**A table of defect formation energy and outward shift of the neighbours for carbon vacancies**

All the values in the table below come from calculations, not measurements: PET-OMat-S in UPET 0.3.1 was used to work out the defect formation energy and outward shift of the neighbours of 9 carbon vacancies.

```
crystal	crystal structure	defect	defect formation energy (eV)	mean outward shift of neighbours (Å)
SiC	R3m	C vacancy (site 1 of 5), cell of 39 atoms	3.04	0.05
Si7C	Amm2	C vacancy, cell of 31 atoms	2.76	0.05
Nb3CN2	P-6m2	C vacancy, cell of 23 atoms	2.12	0.03
TaNb3C3	R3m	C vacancy (site 1 of 3), +1.5% biaxial strain in the (0001) plane, cell of 27 atoms	1.52	0.05
TaMo2Si2C5	P3m1	C vacancy (site 4 of 5), cell of 39 atoms	1.34	-0.14
Ti2CN	P4/mmm	C vacancy, cell of 31 atoms	0.85	0.09
ZrNbC2	R-3m	C vacancy, cell of 27 atoms	0.58	0.09
TiMoC2	R-3m	C vacancy, cell of 27 atoms	-0.31	0.10
NbCrC2	R-3m	C vacancy, cell of 27 atoms	-1.08	0.15
```

The outward shift of the neighbours and the defect formation energy tend to move in opposite directions in this table, although not without exception. Compare the C vacancy in SiC with the C vacancy in TaMo2Si2C5. Although the C vacancy in SiC has the larger outward shift of the neighbours of the two (0.05 Å and -0.14 Å), its defect formation energy of 3.04 eV is higher than the 1.34 eV of the C vacancy in TaMo2Si2C5.

The highest defect formation energy in this table is that of the C vacancy in SiC, 3.04 eV, while the lowest is that of the C vacancy in NbCrC2, -1.08 eV. Splitting the table in two is useful here: the 3 crystals that contain silicon average 2.38 eV in defect formation energy, and the others average 0.61 eV. Here the defects carry no charge, and atoms are taken from or given to the pure elements.